We computed the effective electron mass, Debye temperature and electronic permittivity of 9 crystals of space group Imm2 at the PBEsol level in VASP, and the table gathers the values.

\begin{tabular}{lrrr}
\hline
crystal & electron mass (mₑ) & elastic Debye temperature (K) & electronic relative permittivity \\
\hline
CsTlP2S6 & 0.747 & 137.21 & 5.024 \\
Na5LiS3 & 0.293 & 336.01 & 3.601 \\
SiGe2SnO8 & 0.254 & 704.13 & 4.247 \\
Mg3Te2Se & 0.175 & 199.07 & 5.388 \\
CsRb5O6 & 0.645 & 186.06 & 2.868 \\
GaB2N3 & 0.412 & 1141.68 & 5.231 \\
Sc2AlN3 & 0.909 & 564.25 & 6.256 \\
CaZn2SeS2 & 0.223 & 199.22 & 5.652 \\
HfSiGeSnO8 & 0.300 & 580.05 & 4.440 \\
\hline
\end{tabular}

The Debye temperature and the electronic permittivity vary largely independently of each other across the table. Splitting the table, we find a mean electronic permittivity of 3.852 for the 3 crystals that contain oxygen and of 5.192 for all others. Looking at the electronic permittivity, the largest value belongs to Sc2AlN3 (6.256) and the smallest to CsRb5O6 (2.868).

Calculations of this kind do not tell us whether all of these crystals can be made, and some of them exist only on paper.